The following table contains calculated elastic constant C13, density and transverse speed of sound for 10 crystals that contain phosphorus. All calculations used PBEsol and were run in the unnamed plane-wave code.

| crystal | structure | C13 (GPa) | density (g/cm³) | transverse speed of sound (km/s) |
|---|---|---|---|---|
| Nb2V2Si4As3P | I4mm | 82.14 | 6.181 | 4.2 |
| TaVMoP3 | P-6 | 167.79 | 8.218 | 4.1 |
| Al2AsP | P-4m2 | 60.08 | 3.071 | 3.7 |
| Ta4NbP5 | P-6m2 | 168.17 | 10.411 | 3.5 |
| Al3AsPN | P3m1 | 56.91 | 3.170 | 3.5 |
| Al4SbAsP2 | R3m | 38.49 | 3.303 | 3.4 |
| ZnAlPSe | R3m | 42.49 | 3.949 | 3.1 |
| CuGePS | R3m | 49.78 | 4.486 | 3.0 |
| In4SbAs2P | R3m | 31.26 | 5.452 | 2.1 |
| In2SbP | P3m1 | 29.95 | 5.327 | 2.1 |

In most cases, a crystal whose elastic constant C13 is higher also has a transverse speed of sound that is higher. Ta4NbP5 and Nb2V2Si4As3P provide a counterexample. The elastic constant C13 of Ta4NbP5 is higher (168.17 GPa against 82.14 GPa), but the transverse speed of sound of Ta4NbP5 is lower (3.5 km/s against 4.2 km/s). The elastic constant C13 ranges from 29.95 GPa for In2SbP to 168.17 GPa for Ta4NbP5.

Whether each of these crystals can actually be prepared is not addressed by the calculations, and several exist only as theoretical structures.